## Table of change in volume per atom and distance to the site's neighbours for point defects in crystals that contain barium

SevenNet was used to calculate change in volume per atom and distance to the site's neighbours at the SevenNet-l3i5 level for 12 point defects in crystals that contain barium, and the table reports the values obtained.

| crystal | crystal structure | defect | change in volume (%) | mean distance to neighbours (Å) |
|---|---|---|---|---|
| Ba2MnMoO6 | Fm-3m | 25% Rb | −1.882 | 2.96 |
| Ba2AgIO6 | Fm-3m | Br-doped, cell of 40 atoms | −1.786 | 1.89 |
| BaPt5 | P6/mmm | 16.7% La, −1.5% biaxial strain in the (0001) plane | −0.053 | 3.39 |
| Ba6Ni5O15 | R32 | Co-doped, cell of 26 atoms | 0.228 | 1.92 |
| Ba2ZrTiO6 | P4mm | N-doped, cell of 40 atoms | 0.323 | 1.83 |
| BaHfN2 | P4/nmm | In-doped, cell of 32 atoms | 0.782 | 2.30 |
| Ba2Hg3Pd7O14 | C2/m | Sn-doped, cell of 26 atoms | 2.147 | 2.04 |
| Ba2SrTi3O9 | P4mm | Zr-doped, cell of 30 atoms | 2.841 | 2.10 |
| BaSrHf2O6 | Imm2 | 16.7% F | 3.063 | 2.29 |
| BaTaO3 | R-3m | 14.3% La, −2% biaxial strain in the (111) plane | 3.735 | 2.30 |
| Ba2CuO3 | Immm | S-doped, cell of 30 atoms | 4.187 | 2.27 |
| BaB6 | Pm-3m | 8.33% Cl | 10.807 | 2.43 |

Sorting the entries by change in volume per atom does not produce any recognizable order in distance to the site's neighbours. Of all entries, BaB6 with 8.33% Cl has the largest change in volume per atom, 10.807 %, and Ba2MnMoO6 with 25% Rb the smallest, −1.882 %.